**Results for crystals of space group P-3m1: elastic constant C33, elastic constant C13 and volume per atom**

Below are elastic constant C33, elastic constant C13 and volume per atom of 16 crystals of space group P-3m1, all computed with PBEsol using VASP 6.6.1.

```
crystal     C33 (GPa)  C13 (GPa)  volume per atom (Å³)
AlGaCu2O4      538.87      102.5                  10.4
HfMo2C3        483.94      243.4                  10.7
AlGaIn2O4      417.00       53.8                  12.2
Ni2RuSi6       297.49      112.3                  13.6
LuGa2InO6      267.27      143.2                  11.6
AlInCu2Se4     215.88       42.2                  23.8
CrAgS2         136.96       79.6                  16.4
MgZn2Se3       132.07       47.3                  19.0
Zn3TeSe2       125.72       51.6                  19.8
Cu3Bi2          98.44       72.8                  19.7
MgZn2Te3        88.71       43.8                  23.8
ZnPb2Te2S       79.87       43.7                  27.0
BaPb2S3         79.79       43.8                  27.8
SrGa2H2         68.40       19.3                  15.0
LiMg2           62.13        7.9                  21.7
La2S3           56.30       52.3                  25.5
```

The highest elastic constant C33 belongs to AlGaCu2O4 (538.87 GPa), the lowest to La2S3 (56.30 GPa). Where the elastic constant C33 is higher, the volume per atom is usually smaller. Compared with SrGa2H2, AlInCu2Se4 has a higher elastic constant C33 (215.88 GPa, 68.40 GPa) and still a larger volume per atom (23.8 Å³, 15.0 Å³). For the 3 entries that contain oxygen, the mean elastic constant C33 comes to 407.71 GPa, compared with 148.13 GPa for the rest.